# Calculated surface energy and mean nearest-neighbour distance of films with (110) faces that contain oxygen

The following table gives the surface energy and mean nearest-neighbour distance of 7 films with (110) faces that contain oxygen. Every value in it was calculated with MACE-MPA-0 in MACE 0.3.16.

```
crystal,crystal structure,film,surface energy (J/m²),mean nearest-neighbour distance (Å)
Ba2YTaO6(110),Fm-3m,8.9 Å,1.288,2.168
SiGeO4(110),C222_1,15.2 Å,0.915,1.653
Mg2As2O7(110),C2/m,10.3 Å,0.445,1.774
Mg2ZnCdO4(110),P4mm,8.8 Å,0.541,2.093
CdPdO2(110),Pmna,3.5 Å,0.868,2.024
Zn2CdO3(110),I4/mmm,9.0 Å,0.380,2.148
GdO(110),zinc blende,7.6 Å,0.572,2.235
```

The mean nearest-neighbour distance ranges from 1.653 Å for SiGeO4(110) up to 2.235 Å for GdO(110). A plot of surface energy against mean nearest-neighbour distance for these crystals would show no clear trend. A near match in mean nearest-neighbour distance, 2.168 Å for Ba2YTaO6(110) and 2.148 Å for Zn2CdO3(110), does not carry over to the surface energy, which is 1.288 J/m² and 0.380 J/m².